Crystals that contain nitrogen: bulk modulus, density and shear modulus

For 13 crystals that contain nitrogen we have calculated the bulk modulus, density and shear modulus with PET-MAD-S 1.6, using UPET 0.3.1, and the results are collected in the following table.

```
crystal,structure,bulk modulus (GPa),density (g/cm³),shear modulus (GPa)
CaMg2AsN,C2/m,53.5,2.8,42
Sr3BiN,Pm-3m,45.3,5.7,37
Tl3S3N,R3m,20.8,7.0,7
InAlN2,P4/mmm,223.4,6.6,145
ZrHf2C2N,P3m1,227.4,10.8,164
Zn2SiSnN4,Pc,170.3,5.9,90
YAl2GaN4,P-42m,171.9,4.5,71
Li2Pt3SN8,R-3m,154.2,8.2,64
TaWCN,Pmn2_1,290.4,15.2,194
Y2ScInN4,C2/m,168.1,6.1,105
HfTi2CN2,C2/c,237.5,8.2,159
NbMo3C2N2,P3m1,264.8,8.6,166
SrTaNO2,C2/m,164.1,7.9,105
```

On the whole, crystals with a higher shear modulus also tend to have a higher density, although the trend is not without exceptions. The tendency does not hold for YAl2GaN4 and Tl3S3N. With a higher shear modulus (71 GPa against 7 GPa), YAl2GaN4 still has a lower density (4.5 g/cm³ against 7.0 g/cm³). The crystals InAlN2 and Li2Pt3SN8 also go against the tendency. With 145 GPa against 64 GPa, InAlN2 has the higher shear modulus of the two, but its density (6.6 g/cm³) is lower than the 8.2 g/cm³ of Li2Pt3SN8. The density is highest for TaWCN, where it reaches 15.2 g/cm³, and lowest for CaMg2AsN, where it comes to 2.8 g/cm³. For the 4 crystals that contain carbon, the mean density is 10.7 g/cm³, and for all the others it is 6.1 g/cm³.